# Table: minimum optical phonon frequency and effective electron mass for crystals that contain nitrogen

This table gives the minimum optical phonon frequency and effective electron mass of 10 crystals that contain nitrogen, as obtained from GFN1-xTB calculations carried out in tblite 0.8.0. Do not count the mean atomic mass among the results. You can work it out from the formula.

```
crystal          mean atomic mass (u)  min. optical phonon at Γ (cm⁻¹)  electron mass (mₑ)
B3PN2 (I-4m2)                   15.24                           328.35               1.348
B3PN2 (Imm2)                    15.24                           352.25               0.647
Si2CN4 (P2_1/m)                 17.74                           170.05               0.857
B3P2N (Cmc2_1)                  18.06                           183.94               0.609
B4P3N (Pmm2)                    18.77                           241.42               0.666
Si5CN8 (R-3m)                   18.89                          -699.36               0.524
B5P4N (Cm)                      19.20                           188.90               0.931
GaB3PN3 (Pmm2)                  21.89                          -213.89               0.728
Si5PbN8 (R-3m)                  32.83                           136.72               0.294
Si4GePbN8 (I-4)                 36.02                           112.49               0.851
```

A rough rule holds in this set. A higher mean atomic mass tends to come with a lower minimum optical phonon frequency. Treat it as a tendency only. The trend does not hold for every pair. Compare Si5PbN8 with Si5CN8. The mean atomic mass of Si5PbN8 is 32.83 u, that of Si5CN8 is 18.89 u. But the minimum optical phonon frequency of Si5PbN8 is higher, at 136.72 cm⁻¹ against -699.36 cm⁻¹. Look for negative numbers in the phonon frequencies. They are imaginary frequencies, written with a minus sign. When one appears, the structure is not stable as it stands.